The table below holds maximum shift of a host atom and density of states near the Fermi level for 11 point defects in crystals that contain ruthenium. All values were calculated with r2SCAN using VASP.

\begin{tabular}{lrrrr}
\hline
crystal & crystal structure & defect & max. shift of a host atom (Å) & DOS within 0.4 eV of the Fermi level (states/eV per atom) \\
\hline
PtRu & WC type & Pt vacancy, cell of 35 atoms & 0.1 & 1.34 \\
Nb2PtRu & P4/mmm & Nb-on-Pt antisite, cell of 32 atoms & 0.3 & 0.72 \\
MgRuN2 & R3m & Mg vacancy, cell of 27 atoms & 0.3 & 0.49 \\
Al2CoRu & P4/mmm & Ru vacancy, cell of 31 atoms & 0.0 & 0.48 \\
BaRu2As2 & I4/mmm & Ru vacancy, cell of 24 atoms & 0.1 & 0.44 \\
Ir2RuWO8 & Cmm2 & H interstitial, cell of 25 atoms & 0.3 & 0.40 \\
HfRuP & P-62m & O interstitial, cell of 28 atoms & 0.7 & 0.38 \\
NbAlRu2 & Heusler & Al vacancy, cell of 31 atoms & 0.0 & 0.34 \\
Ir2RuSi6 & P-3m1 & Ir vacancy, cell of 35 atoms & 0.8 & 0.32 \\
RuReB4 & P-6m2 & B vacancy (site 2 of 2), cell of 23 atoms & 0.0 & 0.26 \\
RuB2 & Pmmn & B vacancy, cell of 23 atoms & 0.1 & 0.20 \\
\hline
\end{tabular}

Maximum shift of a host atom versus density of states near the Fermi level: no discernible pattern. Range of density of states near the Fermi level: from 0.20 states/eV per atom for the B vacancy in RuB2 to 1.34 states/eV per atom for the Pt vacancy in PtRu.